Minimum direct gaps, calculated for crystals of space group C2

We calculated minimum direct gaps for 6 crystals of space group C2 with PBE+D3, running CP2K 2026.2. The values follow. Structures come from an earlier relaxation with PBEsol. Mean atomic mass needs no calculation and is derived from the formula.

| crystal | mean atomic mass (u) | minimum direct gap (eV) |
|---|---|---|
| MgZn4CdTe6 | 97 | 1.296 |
| MgZn4CdSe6 | 73 | 1.321 |
| MgZn4CdS6 | 49 | 2.095 |
| MgZn4CdO6 | 41 | 0.798 |
| Si3Ge3N8 | 30 | 3.120 |
| Si2GeO6 | 25 | 4.729 |

The largest minimum direct gap is that of Si2GeO6, at 4.729 eV, and the smallest is that of MgZn4CdO6, at 0.798 eV. Crystals with a larger minimum direct gap mostly have a lower mean atomic mass. The tendency fails for MgZn4CdSe6 and MgZn4CdO6: minimum direct gap 1.321 eV against 0.798 eV, mean atomic mass 73 u against 41 u. The crystal with the larger minimum direct gap, MgZn4CdSe6, has the higher mean atomic mass. For MgZn4CdO6 0.798 eV, MgZn4CdS6 2.095 eV, MgZn4CdSe6 1.321 eV, MgZn4CdTe6 1.296 eV, which differ only in one element from the same group, the minimum direct gap follows no single direction.